# Results on volume per atom and density of states near the Fermi level for crystals of space group P4/mmm that contain nitrogen

So far, 8 crystals of space group P4/mmm that contain nitrogen have been calculated with r2SCAN in the unnamed plane-wave code, and their volume per atom and density of states near the Fermi level are listed in the table. Only the mean atomic mass does not come from the calculations, since it follows directly from the formula.

```json
[
  {"crystal": "Zr2AsN", "mean atomic mass (u)": 67.84, "volume per atom (Å³)": 16.5, "DOS within 0.2 eV of the Fermi level (states/eV per atom)": 0.43},
  {"crystal": "Zr3HfN4", "mean atomic mass (u)": 63.52, "volume per atom (Å³)": 11.9, "DOS within 0.2 eV of the Fermi level (states/eV per atom)": 0.31},
  {"crystal": "Hf3TiN4", "mean atomic mass (u)": 79.92, "volume per atom (Å³)": 11.2, "DOS within 0.2 eV of the Fermi level (states/eV per atom)": 0.35},
  {"crystal": "ZrMoN2", "mean atomic mass (u)": 53.80, "volume per atom (Å³)": 11.1, "DOS within 0.2 eV of the Fermi level (states/eV per atom)": 0.63},
  {"crystal": "HfMoN2", "mean atomic mass (u)": 75.61, "volume per atom (Å³)": 10.9, "DOS within 0.2 eV of the Fermi level (states/eV per atom)": 0.62},
  {"crystal": "Mn6NiIrN2", "mean atomic mass (u)": 60.86, "volume per atom (Å³)": 10.1, "DOS within 0.2 eV of the Fermi level (states/eV per atom)": 1.18},
  {"crystal": "TiMoN2", "mean atomic mass (u)": 42.96, "volume per atom (Å³)": 9.8, "DOS within 0.2 eV of the Fermi level (states/eV per atom)": 0.56},
  {"crystal": "NbV3N4", "mean atomic mass (u)": 37.72, "volume per atom (Å³)": 9.3, "DOS within 0.2 eV of the Fermi level (states/eV per atom)": 0.77}
]
```

Ranked by volume per atom, Zr2AsN stands at the top with 16.5 Å³ and NbV3N4 at the bottom with 9.3 Å³. Crystals with a higher density of states near the Fermi level mostly have a smaller volume per atom, though not in every case. For ZrMoN2 and TiMoN2, things go the other way: ZrMoN2 leads in density of states near the Fermi level with 0.63 states/eV per atom against 0.56 states/eV per atom, but its volume per atom is larger, at 11.1 Å³ compared with 9.8 Å³.